### Table of outward shift of the neighbours, defect formation energy, maximum gap near the Fermi level and maximum shift of a host atom, strontium vacancies in crystals that contain oxygen

Scope: 6 strontium vacancies in crystals that contain oxygen. Quantities: outward shift of the neighbours, defect formation energy, maximum gap near the Fermi level and maximum shift of a host atom. All were calculated with PBEsol in the unnamed plane-wave code.

| crystal | crystal structure | defect | mean outward shift of neighbours (Å) | defect formation energy (eV) | max. gap near the Fermi level (eV) | max. shift of a host atom (Å) |
|---|---|---|---|---|---|---|
| SrAu2O4 | I4_1/a | Sr vacancy, cell of 27 atoms | 0.101 | 9.09 | 1.43 | 0.12 |
| Sr2TiO4 | Immm | Sr vacancy, −0.75% biaxial strain in the (100) plane, cell of 34 atoms | 0.130 | 8.43 | 2.12 | 0.23 |
| BaSrTi2O6 | R3m | Sr vacancy, cell of 39 atoms | 0.086 | 8.87 | 2.17 | 0.10 |
| SrTa2O6 | P4/mmm | Sr vacancy, cell of 35 atoms | 0.072 | 9.24 | 2.43 | 0.08 |
| Sr2ZrTiO6 | I4/m | Sr vacancy, cell of 39 atoms | 0.119 | 8.83 | 2.77 | 0.24 |
| SrHfO3 | Pnma | Sr vacancy, cell of 39 atoms | 0.201 | 9.07 | 4.13 | 0.35 |

Crystals with a larger outward shift of the neighbours mostly have a larger maximum shift of a host atom as well. The trend fails for the Sr vacancy in Sr2TiO4 and the Sr vacancy in Sr2ZrTiO6. Of the two, the Sr vacancy in Sr2TiO4 has the larger outward shift of the neighbours, at 0.130 Å against 0.119 Å. Yet its maximum shift of a host atom of 0.23 Å is smaller than the 0.24 Å of the Sr vacancy in Sr2ZrTiO6.

The defect energies assume neutral defects. Atoms added or removed come from or go to the pure elements.